For 9 crystals that contain yttrium, the electron mean free path at 300 K, band gap, electron–phonon coupling constant and bulk modulus were calculated with PBEsol. The calculations were performed with the unnamed code, and the results are collected in the table.

| crystal | structure | electron mean free path at 300 K (nm) | band gap (eV) | electron–phonon coupling λ | bulk modulus (GPa) |
|---|---|---|---|---|---|
| YCu | CsCl type | 7 | 0.000 | 0.378 | 78.2 |
| Y2C | R-3m | 4 | 0.000 | 0.285 | 62.7 |
| Y3AlO | Pm-3m | 6 | 0.000 | 0.351 | 91.5 |
| YZn | CsCl type | 2 | 0.000 | 0.778 | 66.7 |
| YAs | rock salt | 29 | 0.000 | 0.109 | 82.8 |
| YAl3 | Cu3Au type | 18 | 0.000 | 0.257 | 80.9 |
| Y3Mg2Al | P-3m1 | 3 | 0.000 | 0.411 | 51.8 |
| YP | rock salt | 30 | 0.000 | 0.107 | 91.8 |
| YZrN2 | R-3m | 10 | 0.000 | 0.424 | 219.9 |

The bulk moduli and electron mean free paths at 300 K in the table are broadly correlated: crystals with a higher bulk modulus mostly show a longer electron mean free path at 300 K. Counter to this tendency, the electron mean free path at 300 K of Y3AlO (6 nm) is shorter than that of YAl3 (18 nm), even though the bulk modulus of Y3AlO is higher (91.5 GPa vs 80.9 GPa). YZrN2 and YAs constitute a further exception. The bulk modulus of YZrN2 (219.9 GPa) is higher than that of YAs (82.8 GPa), but its electron mean free path at 300 K (10 nm) is shorter than that of YAs (29 nm).